The mean nearest-neighbour distance and density of crystals of three elements

Calculations with PET-OMat-S+D3(BJ) in UPET 0.3.1 gave the mean nearest-neighbour distance and density of 9 crystals of three elements. The table below shows the results. The mean atomic mass depends only on the formula. The calculations do not affect it.

```
crystal  structure  mean atomic mass (u)  mean nearest-neighbour distance (Å)  density (g/cm³)
AlGaO3         R3m                  28.9                               1.8540            4.591
Al2GaN3       Immm                  27.6                               2.0256            5.306
Rb2NiF6      Fm-3m                  38.2                               2.0693            3.770
MgSn3O4       Amm2                  55.6                               2.1130            5.405
Ga4SeS3      P-3m1                  56.8                               2.3787            4.238
W2Se3S        C2/m                 106.1                               2.4696            9.089
Ca3AsN       Pm-3m                  41.8                               2.5469            3.336
CuAgI2      P2_1/m                 106.3                               2.6862            6.489
ZrSiTe      P4/nmm                  82.3                               2.7789            6.745
```

- ZrSiTe has the largest mean nearest-neighbour distance in the table (2.7789 Å). The smallest belongs to AlGaO3 (1.8540 Å).
- Most crystals with a higher mean atomic mass also show a larger mean nearest-neighbour distance.
- Ga4SeS3 and Ca3AsN are an exception. Ga4SeS3 has the higher mean atomic mass (56.8 u against 41.8 u). Yet its mean nearest-neighbour distance is smaller, at 2.3787 Å against 2.5469 Å.